Listed below are 9 films with (100) faces with their electron affinity and minimum direct gap. The values were calculated in VASP at the HSE06 level. Before these calculations, all structures had been relaxed with PBEsol.

```
crystal         crystal structure    film  electron affinity (eV)  minimum direct gap (eV)
LiMgAs(100)                P4/nmm  11.8 Å                   3.571                      0.6
Ga2InSb2P(100)              I-4m2   4.3 Å                   3.853                      1.1
Al3As2P(100)                I-4m2   5.9 Å                   4.972                      1.1
YAl4N5(100)                  C2/m  13.0 Å                   4.747                      1.7
AgIO4(100)                  I-42m  10.4 Å                   6.032                      1.8
In3SbP2(100)                 Imm2   8.6 Å                   3.552                      1.9
Al2GaAs3(100)                Imm2   8.0 Å                   3.915                      2.0
AlGa4As4P(100)              I-4m2   4.0 Å                   3.433                      2.3
SiO2(100)                P4_12_12  10.0 Å                   4.746                      3.9
```

No clear relation between the minimum direct gap and the electron affinity was seen in this table. The calculated minimum direct gap was largest for SiO2(100) (3.9 eV) and smallest for LiMgAs(100) (0.6 eV).